The elastic constant C12, density and Debye temperature of crystals with the half-Heusler structure

The table lists the elastic constant C12, density and Debye temperature of 18 crystals with the half-Heusler structure. All values were calculated with LDA in Quantum ESPRESSO.

| crystal | C12 (GPa) | density (g/cm³) | elastic Debye temperature (K) |
|---|---|---|---|
| RuWSi | 211.1 | 11.000 | 376.24 |
| RuMoSi | 198.2 | 7.995 | 430.39 |
| VRuSi | 187.9 | 6.748 | 335.37 |
| NbRuSi | 177.9 | 7.483 | 365.62 |
| PtIrSi | 156.7 | 15.827 | 347.18 |
| CoPtSi | 155.9 | 11.877 | 372.78 |
| PtRhSi | 144.8 | 12.578 | 366.93 |
| TiPdGe | 138.1 | 7.597 | 362.43 |
| ZrPtGe | 135.1 | 10.565 | 315.73 |
| ZrPdGe | 125.0 | 8.124 | 348.91 |
| TiNiSi | 119.9 | 5.461 | 607.36 |
| TiNiGe | 118.0 | 7.005 | 505.55 |
| ScNiAs | 90.7 | 6.398 | 469.51 |
| BaHF | 37.5 | 4.599 | 289.34 |
| LiAlSi | 36.8 | 2.067 | 668.53 |
| LiAlGe | 33.8 | 3.471 | 502.52 |
| CaMgGe | 20.0 | 3.146 | 371.03 |
| SrMgGe | 17.1 | 3.770 | 265.91 |

Crystals with a higher elastic constant C12 mostly have a higher density as well. This is a tendency, not a strict rule. Compare VRuSi with ZrPtGe. The elastic constant C12 of VRuSi is higher, 187.9 GPa against 135.1 GPa. But the density of VRuSi is lower, 6.748 g/cm³ against 10.565 g/cm³. Of all crystals in the table, PtIrSi has the highest density, at 15.827 g/cm³. The lowest density belongs to LiAlSi, at 2.067 g/cm³.